Fermi velocities computed for a set of crystals of three elements

This table gives computed Fermi velocities for 13 crystals of three elements. The calculations used RPBE as implemented in SIESTA. Structural relaxation preceded these calculations and used PBEsol. We list the mean atomic mass for reference. It derives from the formula, not from the calculations.

```
crystal	mean Fermi velocity (×10⁵ m/s)	mean atomic mass (u)
AlRhIr (P3m1)	3.436	107.37
Al2CoIr (Heusler)	3.433	76.28
AlCoRh (P3m1)	2.960	62.94
AlCu2Ag (P-6m2)	9.732	65.49
MnNi2Sn (Heusler)	4.723	72.76
ZrMoN2 (P-6m2)	2.553	53.80
FeNiB2 (Amm2)	3.538	34.04
GaInTe2 (R-3m)	9.327	109.94
Si2GeC (R3m)	8.234	35.20
AlCuRh (P3m1)	5.578	64.48
Ga2CS (R-3m)	6.360	45.88
TaReW2 (F-43m)	4.956	183.71
Ti2FeRu (P4/mmm)	3.696	63.16
```

- Among these crystals, the Fermi velocity is highest for AlCu2Ag (9.732 ×10⁵ m/s). It is lowest for ZrMoN2 (2.553 ×10⁵ m/s).
- We find no clear trend between the mean atomic mass and the Fermi velocity.
- Consider AlCu2Ag and AlCuRh. Their mean atomic masses are close (65.49 u and 64.48 u). Their Fermi velocities are clearly different (9.732 ×10⁵ m/s and 5.578 ×10⁵ m/s).